**Table of density of states near the Fermi level and work function for films that contain titanium**

I calculated the density of states near the Fermi level and work function of 12 films that contain titanium with PBEsol, using GPAW, and put the results in the table below.

| crystal | crystal structure | film | DOS within 0.2 eV of the Fermi level (states/eV per atom) | work function (eV) |
|---|---|---|---|---|
| TiTaC2(11-20) | R-3m | 7.7 Å | 0.35 | 3.995 |
| TiPt3(111) | Cu3Au type | 11.3 Å | 0.44 | 5.324 |
| Ti2Ga3Si3(100) | – | 8 Å, Si at the surface | 0.45 | 4.477 |
| HfTiNbN3(010) | Imm2 | 4.4 Å | 0.51 | 2.849 |
| TiSi(100) | – | 13 Å, Si at the surface | 0.53 | 2.974 |
| ZrTiSi4(110) | F222 | 6.4 Å | 0.56 | 4.041 |
| TiNiGe2(100) | Pmn2_1 | 7.8 Å | 0.60 | 4.368 |
| HfTi2N3(010) | C2/c | 4.6 Å | 0.61 | 3.331 |
| TiWSi2(100) | Imm2 | 4.6 Å | 0.63 | 4.084 |
| Ti2GaSeS2(100) | C2 | 7.1 Å | 0.67 | 3.853 |
| TiAl4Co(010) | – | 10 Å, Al at the surface | 0.67 | 4.277 |
| ZrTiSi2(010) | – | 8 Å, Zr at the surface | 0.74 | 3.385 |

For these entries the work function and the density of states near the Fermi level look unrelated, at least without a clear trend one way or the other. Of all the entries, ZrTiSi2(010) comes out with the highest density of states near the Fermi level (0.74 states/eV per atom), while the lowest density of states near the Fermi level belongs to TiTaC2(11-20) (0.35 states/eV per atom).